Results on elastic constant C12, elastic constant C33 and volume per atom for crystals that contain barium

For 9 crystals that contain barium, the elastic constant C12, elastic constant C33 and volume per atom have been calculated with PET-MAD-S 1.6+D3(BJ), using UPET. The results are collected in the table below.

| crystal | C12 (GPa) | C33 (GPa) | volume per atom (Å³) |
|---|---|---|---|
| BaZnPF (P4/nmm) | 26.92 | 84 | 19.94 |
| Ba2SnPbF8 (P4mm) | −0.65 | 42 | 17.17 |
| BaSr3F8 (R-3m) | 49.13 | 114 | 16.93 |
| BaPbF4 (P4/nmm) | 0.80 | 25 | 17.32 |
| BaZnSbF (P4/nmm) | 17.43 | 55 | 23.59 |
| BaZnAsF (P4/nmm) | 21.21 | 68 | 21.07 |
| BaSrCa2N2Cl2 (R3m) | 31.08 | 107 | 21.62 |
| BaHgCl2F2 (R-3m) | 44.49 | 43 | 25.39 |
| Ba2Hf2N3F3 (P-4m2) | 79.99 | 229 | 15.35 |

Crystals with a higher elastic constant C12 tend to have a higher elastic constant C33 as well, although the relation is not strict. This does not hold for BaHgCl2F2 and BaZnPF. The elastic constant C12 is 44.49 GPa for BaHgCl2F2 and 26.92 GPa for BaZnPF, while the elastic constant C33 is 43 GPa and 84 GPa, so the elastic constant C33 of BaHgCl2F2 is lower. Along BaZnPF 26.92 GPa, BaZnAsF 21.21 GPa, BaZnSbF 17.43 GPa, where a single element descends its group, each step brings a decrease in the elastic constant C12.